Listed here are 12 crystals that contain yttrium with their density of states near the Fermi level and Fermi velocity, calculated at the WC level using FLEUR. Before these calculations, I relaxed the crystal structures with r2SCAN. The mean atomic mass is fixed by the formula of each crystal and is therefore not a calculated result.

| crystal | DOS within 0.2 eV of the Fermi level (states/eV per atom) | mean atomic mass (u) | mean Fermi velocity (×10⁵ m/s) |
|---|---|---|---|
| YTlAu2 (Heusler) | 0.451 | 171.81 | 8.5 |
| YPt3 (Cu3Au type) | 0.745 | 168.54 | 4.0 |
| YHg (R-3m) | 0.870 | 144.75 | 5.1 |
| YHg (CsCl type) | 1.147 | 144.75 | 3.3 |
| YNbCoAu (Amm2) | 0.530 | 109.43 | 3.4 |
| YPdSn (half-Heusler) | 1.159 | 104.68 | 2.8 |
| YPd3 (Cu3Au type) | 0.545 | 102.04 | 4.2 |
| YAg (CsCl type) | 0.650 | 98.39 | 5.4 |
| YSe (rock salt) | 0.517 | 83.94 | 8.2 |
| YGa3 (Cu3Au type) | 0.411 | 74.52 | 7.6 |
| YZrN2 (R-3m) | 0.240 | 52.04 | 8.2 |
| YH2 (fluorite) | 0.233 | 30.31 | 6.2 |

A higher density of states near the Fermi level usually goes with a lower Fermi velocity in this table. YTlAu2 does not fit this tendency: its density of states near the Fermi level is higher than that of YH2 (0.451 states/eV per atom against 0.233 states/eV per atom), yet its Fermi velocity is higher (8.5 ×10⁵ m/s against 6.2 ×10⁵ m/s). Among these crystals, the density of states near the Fermi level reaches its maximum of 1.159 states/eV per atom for YPdSn and its minimum of 0.233 states/eV per atom for YH2.